## Density of states near the Fermi level and work function across a set of films with (10-10) faces that contain carbon

Using PBE in GPAW 26.7.0, density of states near the Fermi level and work function were calculated for 9 films with (10-10) faces that contain carbon, and the table gives the results. All structures come from an earlier relaxation with PBEsol, a different method.

<table>
<tr><th>crystal</th><th>crystal structure</th><th>film</th><th>DOS within 0.2 eV of the Fermi level (states/eV per atom)</th><th>work function (eV)</th></tr>
<tr><td>LiC6(10-10)</td><td>P6/mmm</td><td>3.7 Å</td><td>0.184</td><td>6.2</td></tr>
<tr><td>TaC(10-10)</td><td>P6_3mc</td><td>14.7 Å</td><td>0.357</td><td>4.7</td></tr>
<tr><td>Zr3CN2(10-10)</td><td>–</td><td>8 Å, C at the surface</td><td>0.391</td><td>4.6</td></tr>
<tr><td>SiC(10-10)</td><td>NiAs type</td><td>7.4 Å</td><td>0.411</td><td>6.0</td></tr>
<tr><td>Ti3Mo3C2N4(10-10)</td><td>–</td><td>7 Å, C at the surface</td><td>0.482</td><td>4.4</td></tr>
<tr><td>Hf2TiC3(10-10)</td><td>P-3m1</td><td>5.5 Å</td><td>0.499</td><td>3.7</td></tr>
<tr><td>Ta2C(10-10)</td><td>CdI2 type</td><td>16.1 Å</td><td>0.582</td><td>3.7</td></tr>
<tr><td>TiNbC2(10-10)</td><td>R-3m</td><td>4.5 Å</td><td>0.713</td><td>4.1</td></tr>
<tr><td>MoC(10-10)</td><td>NiAs type</td><td>5.0 Å</td><td>0.729</td><td>4.5</td></tr>
</table>

A tendency is clear: where the density of states near the Fermi level is higher, the work function is mostly smaller. MoC(10-10) runs against this: its density of states near the Fermi level is higher than that of Hf2TiC3(10-10) (0.729 states/eV per atom against 0.499 states/eV per atom), yet its work function, 4.5 eV, is larger than the 3.7 eV of Hf2TiC3(10-10). MoC(10-10) shows the highest density of states near the Fermi level here (0.729 states/eV per atom), LiC6(10-10) the lowest (0.184 states/eV per atom).